Calculations with the unnamed plane-wave code at the r2SCAN+rVV10 level yielded the band gap, electron affinity and ionisation energy reported below for 9 films with (010) faces. The crystal structures used in these calculations had previously been relaxed at the r2SCAN level.

```
crystal            crystal structure    film  band gap (eV)  electron affinity (eV)  ionisation energy (eV)
LiCoF4(010)                   P2_1/c   7.2 Å            1.2                     7.1                    8.22
CrIn2TeO8(010)                  Cmmm   6.9 Å            0.4                     6.6                    6.94
TaVO5(010)                    P2_1/m   3.7 Å            2.3                     4.9                    7.20
Cu2GeSe3(010)                     Cc  17.9 Å            0.2                     4.7                    4.93
Cd2Hg3Te3Se2(010)                 Cm   9.2 Å            1.2                     4.3                    5.46
Al2Ga2AsP3(010)                   Cm   7.9 Å            1.6                     4.2                    5.74
GaIn3P4(010)                      Cm   8.2 Å            1.6                     3.9                    5.51
AlGaO3(010)                       Cc   8.4 Å            3.7                     3.7                    7.41
PbSO3(010)                    P2_1/m  10.6 Å            3.5                     2.9                    6.33
```

The band gap tends to decrease as the electron affinity increases, so that crystals whose electron affinity is larger mostly show a smaller band gap. This trend does not hold for every pair, however. Of LiCoF4(010) and Cu2GeSe3(010), LiCoF4(010) has the larger electron affinity (7.1 eV against 4.7 eV), yet its band gap (1.2 eV) is larger than that of Cu2GeSe3(010) (0.2 eV). An additional exception appears for TaVO5(010) and Cd2Hg3Te3Se2(010), where the larger electron affinity belongs to TaVO5(010) (4.9 eV, as opposed to 4.3 eV) even though the band gap of TaVO5(010) is larger (2.3 eV compared with 1.2 eV). Of all entries, AlGaO3(010) shows the largest band gap, 3.7 eV, and Cu2GeSe3(010) the smallest, 0.2 eV. For the 4 crystals that contain oxygen, the mean band gap amounts to 2.5 eV, whereas the other crystals have a mean of 1.2 eV.